The table lists the band gap and mean nearest-neighbour distance of 10 crystals that contain oxygen, all calculated with OFR2 in VASP.

| crystal | structure | band gap (eV) | mean nearest-neighbour distance (Å) |
|---|---|---|---|
| Ti3SbO2 | P-3m1 | 0.0 | 2.2565 |
| MgCd2O3 | P3m1 | 0.0 | 2.0858 |
| CdO | P6_3/mmc | 0.0 | 2.2328 |
| SnO2 | rutile | 1.0 | 2.0639 |
| BaTiO3 | R3m | 2.4 | 2.0629 |
| Sr3CaO4 | Pm-3m | 3.4 | 2.5301 |
| TaNbIn2O8 | P2 | 3.5 | 1.9610 |
| Y2TaNbO8 | P2 | 3.6 | 1.9734 |
| LiTaO3 | R3c | 3.8 | 1.9402 |
| Al2O3 | R-3c | 6.3 | 1.8597 |

The mean nearest-neighbour distance and the band gap tend to move in opposite directions: a larger mean nearest-neighbour distance usually comes with a smaller band gap. Sr3CaO4 and MgCd2O3 go against the tendency. With 2.5301 Å against 2.0858 Å, the mean nearest-neighbour distance of Sr3CaO4 is larger, while its band gap, 3.4 eV, is larger than that of MgCd2O3, 0.0 eV. Sr3CaO4 has the largest mean nearest-neighbour distance in the table, 2.5301 Å, and Al2O3 has the smallest, at 1.8597 Å.